The table below lists the density, formation energy and volume per atom of 9 crystals that contain zinc, as calculated with SevenNet-l3i5 in SevenNet.

| crystal | structure | density (g/cm³) | formation energy (eV/atom) | volume per atom (Å³) |
|---|---|---|---|---|
| MgZnSiO4 | I2_12_12_1 | 3.67 | -2.402 | 11.7 |
| ZrHfZn2O6 | P4/mmm | 5.89 | -1.947 | 14.0 |
| ZnSn2O3 | P-3m1 | 6.93 | -0.906 | 14.0 |
| Zn3CdS2O2 | Amm2 | 4.68 | -0.976 | 17.9 |
| Zr2TiZn | R-3m | 6.21 | -0.084 | 19.8 |
| ZnS | wurtzite | 3.99 | -0.810 | 20.3 |
| ZnGeAsP | I2_12_12_1 | 4.62 | -0.196 | 21.9 |
| Zn3HgTeS3 | Cm | 5.36 | -0.497 | 24.0 |
| LaZn | CsCl type | 6.38 | -0.330 | 26.6 |

The volume per atom ranges from 11.7 Å³ for MgZnSiO4 to 26.6 Å³ for LaZn. A tendency can be seen in the table: a larger volume per atom mostly comes with a higher formation energy. Zn3HgTeS3 and Zr2TiZn form an exception: with volume per atom values of 24.0 Å³ and 19.8 Å³, the formation energy of Zn3HgTeS3 (-0.497 eV/atom) is lower than that of Zr2TiZn (-0.084 eV/atom). The 4 crystals that contain oxygen have a mean volume per atom of 14.4 Å³, while the others have one of 22.5 Å³.